Here we compare 9 films with (001) faces that contain indium by their mean nearest-neighbour distance and surface energy. The values are not measured but calculated, with PBE in Quantum ESPRESSO.

| crystal | crystal structure | film | mean nearest-neighbour distance (Å) | surface energy (J/m²) |
|---|---|---|---|---|
| InBi(001) | P4/nmm | 15.0 Å | 3.1213 | 0.189 |
| In(001) | bcc | 7.6 Å | 3.2635 | 0.336 |
| InP(001) | rock salt | 8.2 Å | 2.7303 | 0.403 |
| In2Ni3Bi2(001) | C2/m | 10.4 Å | 2.6050 | 0.691 |
| InN(001) | rock salt | 14.1 Å | 2.3348 | 0.742 |
| LiInO2(001) | I4_1/amd | 7.1 Å | 2.1847 | 0.762 |
| YInN2(001) | I4_1/amd | 4.7 Å | 2.2733 | 0.892 |
| In3Ru(001) | P4_2/mnm | 7.4 Å | 2.7076 | 1.230 |
| Sc2InN3(001) | Immm | 9.7 Å | 2.1509 | 2.449 |

By and large, the surface energy falls as the mean nearest-neighbour distance rises in this table, so that a larger mean nearest-neighbour distance usually means a lower surface energy. An exception is In3Ru(001): its mean nearest-neighbour distance is larger than that of InN(001) (2.7076 Å against 2.3348 Å), yet its surface energy is higher (1.230 J/m² against 0.742 J/m²).